Below are calculated values for 14 crystals of space group Fmmm. The table gives the volume per atom and density, computed with PBE in the unnamed code. Unlike the other columns, the mean atomic mass was not calculated. It is taken from the formula.

```
crystal  volume per atom (Å³)  density (g/cm³)  mean atomic mass (u)
Al3Si2B                  18.8             2.17                  24.7
V                        13.9             6.09                  50.9
S                        25.4             2.10                  32.1
Hg2Se                    27.0             9.85                 160.1
B                         6.8             2.64                  10.8
Cu                       12.6             8.39                  63.5
Re                       15.0            20.62                 186.2
Pb                       35.1             9.80                 207.2
MgSi3N2                  18.0             2.10                  22.8
Cr                       12.1             7.17                  52.0
Ag                       18.1             9.91                 107.9
Ta4Al                    17.8            14.01                 150.2
HgH                      29.8             5.61                 100.8
Si2O                     15.8             2.52                  24.1
```

Crystals with a higher mean atomic mass mostly have a higher density as well. S and B break the tendency. With 32.1 u, S has a higher mean atomic mass than B, which has 10.8 u. Yet the density of S, 2.10 g/cm³, is lower than that of B, 2.64 g/cm³. The atoms of S are heavier than those of B. Still, S has the lower density. The reason is its volume per atom: 25.4 Å³ against 6.8 Å³. The 3 crystals that contain silicon have a mean density of 2.26 g/cm³. The others have a mean of 8.74 g/cm³.